# Computed Debye temperature and heat capacity at 300 K of crystals that contain gold

Calculations with PET-OMAD-S in UPET give the Debye temperature and heat capacity at 300 K of 9 crystals that contain gold. The table collects the results.

```
crystal	structure	elastic Debye temperature (K)	isobaric heat capacity at 300 K (J/(K·mol of atoms))
Cu6AuPt	Fm-3m	304	24.6
MgScAu2	Heusler	242	24.5
Ag3Au	Cu3Au type	235	25.1
MgAuSn	half-Heusler	226	24.7
YAu2	I4/mmm	223	25.1
InAg2Au	P-3m1	202	25.8
LaAuSb2	P4/nmm	201	25.2
CaAuAs	half-Heusler	171	25.5
InAu2	I4/mmm	103	26.2
```

An inverse trend is visible. Crystals with a higher Debye temperature mostly show a lower heat capacity at 300 K. Compare Cu6AuPt and MgScAu2. The Debye temperature of Cu6AuPt is higher, at 304 K against 242 K. Yet its heat capacity at 300 K is higher: 24.6 J/(K·mol of atoms) against 24.5 J/(K·mol of atoms). At the top of the range lies Cu6AuPt, with a Debye temperature of 304 K. At the bottom lies InAu2, with 103 K.